**Change in volume per atom and distance to the site's neighbours of point defects in crystals that contain antimony**

The following table contains calculated values of change in volume per atom and distance to the site's neighbours for 18 point defects in crystals that contain antimony. The calculations were carried out in the unnamed code with r2SCAN.

```
crystal,crystal structure,defect,change in volume (%),mean distance to neighbours (Å)
AlIn5Sb2P4,P3m1,"As-doped, cell of 36 atoms",-1.27,2.5985
IrSb3,Im-3,"Si-doped, cell of 32 atoms",-1.19,2.6380
ScPd6Sb,P4/mmm,"Ga-doped, cell of 32 atoms",-1.12,2.7877
Al3In4Sb7,Cm,"Ge-doped, cell of 42 atoms",-0.97,2.6132
GeSb2Te4,R3m,"S-doped, cell of 28 atoms",-0.87,2.6832
Ga3In3SbAs5,P3m1,"Ge-doped, cell of 48 atoms",-0.25,2.4992
ZrHf2Ni4Sb4,I-42m,"Co-doped, cell of 44 atoms",0.06,2.6239
SrCu2Sb2,Cmme,"Cd-doped, cell of 30 atoms",0.15,2.7301
Ga7SbAs3P3,Imm2,"S-doped, cell of 28 atoms",0.18,2.4588
Al2InBSb4,R3m,"Be-doped, cell of 32 atoms",0.43,2.5722
Al3GaSb2AsP,Pm,"Te-doped, cell of 32 atoms",0.46,2.7424
Ti2SbP,P6_3/mmc,25% Cd,0.48,3.0027
Bi5Sb3,R3m,"Pb-doped, cell of 32 atoms",0.55,3.0903
Zn2Sn2Sb3As,C2,"Pb-doped, cell of 32 atoms",0.71,2.8578
Cd2Sn2Sb3P,C2,"Pb-doped, cell of 32 atoms",0.73,2.8433
GaInSb2,R3m,6.25% Te,1.19,2.9225
Al2In3SbAs4,Cm,"Pb-doped, cell of 30 atoms",1.70,2.7871
ThSbTe,P4/nmm,"Ba-doped, cell of 24 atoms",1.86,3.4378
```

For Ba-doped ThSbTe, the distance to the site's neighbours is largest in the table, at 3.4378 Å. For S-doped Ga7SbAs3P3, it is smallest, at 2.4588 Å. It can be seen that distance to the site's neighbours and change in volume per atom mostly rise together: the crystals with a larger distance to the site's neighbours usually have a larger change in volume per atom. The trend does not hold everywhere. Compared with Be-doped Al2InBSb4, Ga-doped ScPd6Sb has a larger distance to the site's neighbours (2.7877 Å against 2.5722 Å), but its change in volume per atom is smaller (−1.12 % against 0.43 %). The distance to the site's neighbours of As-doped AlIn5Sb2P4 (2.5985 Å) is close to that of Be-doped Al2InBSb4 (2.5722 Å). Their change in volume per atom, however, differs clearly, with −1.27 % for As-doped AlIn5Sb2P4 against 0.43 % for Be-doped Al2InBSb4.